The table below holds the Young's modulus and isotopically pure lattice thermal conductivity at 300 K for 13 crystals of space group I-4m2. All values are computed with PET-MAD-S 1.6 in UPET.

```
crystal     Young's modulus (GPa)  lattice thermal conductivity at 300 K, single isotopes (W/(m K))
AlIn2N3                    198.92                                                                77
MgZn4O5                    113.74                                                                39
Al2GaAsP2                  113.30                                                                47
Al3AsP2                    112.48                                                                56
AlGa2As3                    99.85                                                                33
Ga2InAsP2                   97.75                                                                31
MgZn4S5                     80.78                                                                21
Al3Sb2As                    80.34                                                                35
Zn3Cd2SeS4                  61.77                                                                 5
Ga2InBi2As                  59.50                                                                 5
MgZn4Te5                    55.31                                                                19
Mg3SeS2                     52.54                                                                20
Cd2HgSeS2                   37.87                                                                 1
```

Crystals with a higher Young's modulus mostly have a higher isotopically pure lattice thermal conductivity at 300 K as well. Compare Zn3Cd2SeS4 with Mg3SeS2. With 61.77 GPa against 52.54 GPa, Zn3Cd2SeS4 has a higher Young's modulus, yet its isotopically pure lattice thermal conductivity at 300 K of 5 W/(m K) is lower than the 20 W/(m K) of Mg3SeS2. For the 5 crystals that contain aluminium, the isotopically pure lattice thermal conductivity at 300 K averages 50 W/(m K), against 18 W/(m K) for the remaining ones. I find the highest isotopically pure lattice thermal conductivity at 300 K for AlIn2N3 (77 W/(m K)) and the lowest isotopically pure lattice thermal conductivity at 300 K for Cd2HgSeS2 (1 W/(m K)).